### Point defects in crystals that contain aluminium compared by defect formation energy, outward shift of the neighbours and maximum shift of a host atom

Calculations with PET-MAD-S 1.6 in UPET provide the defect formation energy, outward shift of the neighbours and maximum shift of a host atom of the 9 point defects in crystals that contain aluminium shown in the table below.

| crystal | crystal structure | defect | defect formation energy (eV) | mean outward shift of neighbours (Å) | max. shift of a host atom (Å) |
|---|---|---|---|---|---|
| AlGa3Bi2As2 | P3m1 | Al-on-Ga antisite (site 2 of 3), cell of 32 atoms | -0.23 | -0.004 | 0.0 |
| AlInSbAs | R3m | In vacancy, cell of 27 atoms | 1.75 | -0.444 | 0.6 |
| Al4CuRu | P4/mmm | Cu vacancy, cell of 23 atoms | 1.38 | -0.049 | 0.1 |
| Zr10Al6O | P-31m | Zr vacancy (site 2 of 3), cell of 33 atoms | 2.37 | -0.081 | 0.2 |
| Al6Cu5Rh | Pmmm | Al-on-Cu antisite (next to 8 Al, 5 Cu and 1 Rh), cell of 24 atoms | 1.18 | 0.036 | 0.2 |
| Ti2AlGa | Pmmm | Ti vacancy, cell of 31 atoms | 1.91 | -0.031 | 0.1 |
| GaAlSb2 | Cm | Al-on-Sb antisite (next to 1 Al and 3 Ga), −1% biaxial strain in the (11-20) plane, cell of 32 atoms | 1.92 | -0.152 | 0.2 |
| ScAlN2 | C2/m | Al-on-Sc antisite, +1% biaxial strain in the (11-20) plane, cell of 36 atoms | 1.87 | -0.093 | 0.1 |
| AlCu | WC type | Cu vacancy, cell of 35 atoms | 0.79 | -0.011 | 0.1 |

A higher defect formation energy is, for the most part, accompanied by a smaller outward shift of the neighbours. The Zr vacancy in Zr10Al6O departs from this tendency. Its defect formation energy is higher than that of the In vacancy in AlInSbAs (2.37 eV against 1.75 eV), yet its outward shift of the neighbours is larger (-0.081 Å against -0.444 Å). The outward shift of the neighbours ranges from -0.444 Å for the In vacancy in AlInSbAs to 0.036 Å for the Al-on-Cu antisite in Al6Cu5Rh.

The defects considered are neutral, and their energies refer to atoms exchanged with the pure elements.